### Computed mean nearest-neighbour distance, formation energy and effective electron mass of selected crystals of space group Cm

We calculated the mean nearest-neighbour distance, formation energy and effective electron mass of 10 crystals of space group Cm with PBE, using VASP. The results are collected in the table.

```
crystal       mean nearest-neighbour distance (Å)  formation energy (eV/atom)  electron mass (mₑ)
Zn2Cd2HgSe4S                                2.528                     -0.5613               0.047
Zn2Cd3HgS6                                  2.447                     -0.5824               0.113
MgZnCd6Se5S3                                2.551                     -0.7133               0.102
ScAl4GaN6                                   1.919                     -1.2499               0.316
AlGa7SbP7                                   2.398                     -0.3636               0.141
Mg3Zn3Se5S                                  2.478                     -0.9749               0.142
MgZn2HgTe4                                  2.724                     -0.4707               0.060
Zn4Ge3SnO12                                 1.839                     -1.4880               0.316
GdGa2InO6                                   1.972                     -2.0766               0.250
In4Te2SeS                                   2.818                     -0.3490               0.760
```

As a rule, the mean nearest-neighbour distance is larger where the formation energy is higher, though the rule is not strict. One exception is AlGa7SbP7. Its formation energy is higher than that of MgZnCd6Se5S3 (-0.3636 eV/atom against -0.7133 eV/atom), and still its mean nearest-neighbour distance, at 2.398 Å, is smaller than that of MgZnCd6Se5S3, at 2.551 Å. The largest mean nearest-neighbour distance in the table belongs to In4Te2SeS, at 2.818 Å. The smallest belongs to Zn4Ge3SnO12, at 1.839 Å.